The table below gives the work function and density of states near the Fermi level of 7 films with (001) faces, calculated with LDA in GPAW 26.7.0. Prior to these calculations, all structures had been relaxed using PBE.

```
crystal           crystal structure    film  work function (eV)  DOS within 0.2 eV of the Fermi level (states/eV per atom)
Hf2TiCN2(001)                I4/mmm  13.7 Å                 2.8                                                      0.292
NaIn(001)                     Fd-3m   7.4 Å                 3.3                                                      0.656
TiSi2(001)                     Fddd   6.4 Å                 4.0                                                      0.935
VB(001)                        Cmcm  10.4 Å                 4.3                                                      0.481
Ta2NbSi3Ge3(001)                 C2   6.7 Å                 4.5                                                      0.792
KFeSe2(001)                    C2/c  10.4 Å                 4.6                                                      0.732
VPt2(001)                      Immm  16.9 Å                 5.6                                                      1.059
```

At 5.6 eV, the work function of VPt2(001) exceeds that of every other entry, and at 2.8 eV, the work function of Hf2TiCN2(001) is below all the rest. Taken as a whole, the table suggests that a larger work function usually accompanies a higher density of states near the Fermi level. An exception is TiSi2(001) compared with KFeSe2(001): although the density of states near the Fermi level of TiSi2(001) is higher (0.935 states/eV per atom against 0.732 states/eV per atom), its work function is smaller (4.0 eV against 4.6 eV).